Using SevenNet with SevenNet-l3i5, we obtained the lattice parameter a, density and formation energy of 9 crystals of space group P-6 that contain germanium, listed in the table below. The mean atomic mass column is computed from the chemical formula alone.

<table>
<tr><th>crystal</th><th>a (Å)</th><th>density (g/cm³)</th><th>formation energy (eV/atom)</th><th>mean atomic mass (u)</th></tr>
<tr><td>Ta3Co3Si2Ge</td><td>6.18</td><td>11.408</td><td>-0.545</td><td>94.27</td></tr>
<tr><td>Nb3Co3Si2Ge</td><td>6.23</td><td>7.777</td><td>-0.586</td><td>64.92</td></tr>
<tr><td>Ni2Pd2SiGe</td><td>6.18</td><td>8.992</td><td>-0.552</td><td>71.82</td></tr>
<tr><td>Ti3Co3SiGe2</td><td>6.10</td><td>6.753</td><td>-0.697</td><td>54.86</td></tr>
<tr><td>Ti3Co3Si2Ge</td><td>6.12</td><td>6.261</td><td>-0.768</td><td>49.91</td></tr>
<tr><td>Zr3Co3SiGe2</td><td>6.39</td><td>7.517</td><td>-0.722</td><td>69.31</td></tr>
<tr><td>Hf3Co3SiGe2</td><td>6.34</td><td>10.924</td><td>-0.705</td><td>98.40</td></tr>
<tr><td>Mn3Ni3GeP2</td><td>5.96</td><td>7.393</td><td>-0.501</td><td>52.83</td></tr>
<tr><td>Fe3Rh3SiGe2</td><td>6.42</td><td>8.427</td><td>-0.352</td><td>72.18</td></tr>
</table>

The lattice parameter a is largest for Fe3Rh3SiGe2 at 6.42 Å and smallest for Mn3Ni3GeP2 at 5.96 Å. In most pairs of crystals, the one with the larger lattice parameter a also has the higher mean atomic mass. Zr3Co3SiGe2 and Ta3Co3Si2Ge go against this tendency. Zr3Co3SiGe2 has the larger lattice parameter a (6.39 Å against 6.18 Å), yet its mean atomic mass, 69.31 u, is lower than that of Ta3Co3Si2Ge, 94.27 u.